**Overview of the calculated estimated Vickers hardness, elastic constant C11, transverse speed of sound and formation energy of crystals that contain arsenic**

Calculations with r2SCAN, carried out in VASP, provided the estimated Vickers hardness, elastic constant C11, transverse speed of sound and formation energy of the 16 crystals that contain arsenic given in the table.

\begin{tabular}{lrrrrr}
\hline
crystal & structure & estimated Vickers hardness (GPa) & C11 (GPa) & transverse speed of sound (km/s) & formation energy (eV/atom) \\
\hline
InAs & wurtzite & 4.3 & 98 & 2.26 & -0.39 \\
AlInAs2 & P3m1 & 5.3 & 116 & 2.72 & -0.48 \\
Ga2InAs3 & I-4m2 & 5.7 & 126 & 2.65 & -0.41 \\
AlInSbAs & P3m1 & 4.5 & 100 & 2.48 & -0.31 \\
In2BAsP2 & I-4m2 & 5.9 & 135 & 2.81 & -0.01 \\
In2AsP & P3m1 & 4.7 & 108 & 2.46 & -0.37 \\
Ga2In5As7 & R3m & 4.6 & 106 & 2.37 & -0.38 \\
In4SbAs2P & P-42m & 4.1 & 78 & 2.24 & -0.32 \\
Ga3AsP2 & I-4m2 & 7.7 & 167 & 3.36 & -0.49 \\
Ga2SbAs & P3m1 & 5.7 & 113 & 2.64 & -0.29 \\
AlGa5As6 & P3m1 & 7.2 & 145 & 3.08 & -0.49 \\
GaAlAs2 & P3m1 & 6.9 & 142 & 3.18 & -0.53 \\
In3SbAs2 & P3m1 & 3.9 & 90 & 2.15 & -0.32 \\
AlGaInAs3 & P3m1 & 5.9 & 124 & 2.81 & -0.47 \\
Ga4InAs5 & I-4 & 6.5 & 119 & 2.84 & -0.44 \\
AlGa4As5 & I-4 & 7.1 & 127 & 3.08 & -0.49 \\
\hline
\end{tabular}

Where the estimated Vickers hardness is higher, the transverse speed of sound is mostly higher too. Counter to this tendency, the transverse speed of sound of Ga2SbAs (2.64 km/s) is lower than that of AlInAs2 (2.72 km/s), even though the estimated Vickers hardness of Ga2SbAs is higher (5.7 GPa vs 5.3 GPa). Of the crystals listed, Ga3AsP2 has the highest transverse speed of sound (3.36 km/s) and In3SbAs2 the lowest transverse speed of sound (2.15 km/s). The 11 crystals that contain indium have a mean transverse speed of sound of 2.53 km/s, whereas the mean for the remaining crystals is 3.07 km/s.